Collected here are the distance to the site's neighbours, density of states near the Fermi level and change in volume per atom of 10 point defects in crystals that contain mercury, as obtained from r2SCAN calculations in the unnamed code.

| crystal | crystal structure | defect | mean distance to neighbours (Å) | DOS within 0.4 eV of the Fermi level (states/eV per atom) | change in volume (%) |
|---|---|---|---|---|---|
| Cd5HgO6 | C2/m | Ga-doped, cell of 36 atoms | 2.07 | 0.038 | -0.848 |
| HgPt2Se3 | P-3m1 | 25% Au | 2.65 | 0.272 | 1.494 |
| LiHg3 | P6_3/mmc | 16.7% Mg, +1.2% biaxial strain in the (0001) plane | 3.12 | 0.276 | -1.030 |
| Ag5HgSn2 | Pm | 10% Pb | 3.23 | 0.322 | 6.936 |
| InHg | R-3m | 6.25% Si, +2.4% biaxial strain in the (0001) plane | 2.86 | 0.409 | -1.685 |
| Ti4HgPbC2 | P-6m2 | Ge-doped, cell of 32 atoms | 3.04 | 0.450 | -1.834 |
| KHg2 | Imma | Sr-doped, cell of 24 atoms | 3.79 | 0.485 | -2.068 |
| SrHg | CsCl type | In-doped, cell of 32 atoms | 3.47 | 0.641 | 0.538 |
| LaHg2 | P6/mmm | Sr-doped, −3% biaxial strain in the (0001) plane, cell of 36 atoms | 3.53 | 0.702 | 0.865 |
| Ac4LiHgGe2 | R-3m | 6.25% Ba | 3.46 | 0.781 | 0.324 |

The change in volume per atom spans from -2.068 % for Sr-doped KHg2 up to 6.936 % for Ag5HgSn2 with 10% Pb. As far as this table shows, the change in volume per atom cannot be told from the density of states near the Fermi level.